### Table of sulfur-doped crystals with their change in volume per atom and substitution energy

Here are 11 sulfur-doped crystals with their change in volume per atom and substitution energy. The values come from PET-OMat-S calculations run in UPET.

```
crystal	crystal structure	defect	change in volume (%)	substitution energy (eV)
Ti2CrCN2	P-3m1	S-doped, cell of 24 atoms	4.0	0.79
Ga2In3N5	R3m	S-doped, cell of 30 atoms	4.0	0.02
W2C	P-31m	S-doped, cell of 27 atoms	3.4	2.56
HfN	rock salt	S-doped, cell of 32 atoms	3.2	2.88
YScAl4N6	Cm	S-doped, cell of 36 atoms	3.2	1.29
ZrN	rock salt	S-doped, cell of 32 atoms	3.1	2.21
Nb4WCN4	P3m1	S-doped, cell of 40 atoms	2.2	2.41
Ca2SnPCl3	P4/mmm	S-doped, cell of 28 atoms	1.5	-0.92
NaBr	rock salt	S-doped, cell of 32 atoms	1.1	2.61
SiGe	P2_1/m	S-doped, +2% biaxial strain in the (001) plane, cell of 32 atoms	0.0	1.00
ZnCd2Te2Se	P3m1	S-doped, cell of 24 atoms	-1.1	0.04
```

Of all the crystals listed, S-doped HfN has the highest substitution energy and S-doped Ca2SnPCl3 the lowest substitution energy: 2.88 eV and -0.92 eV, respectively. I don't see any clear relation between the change in volume per atom and the substitution energy in this table.

Note on the defects: they are neutral, and the reference for added or removed atoms is the pure elements.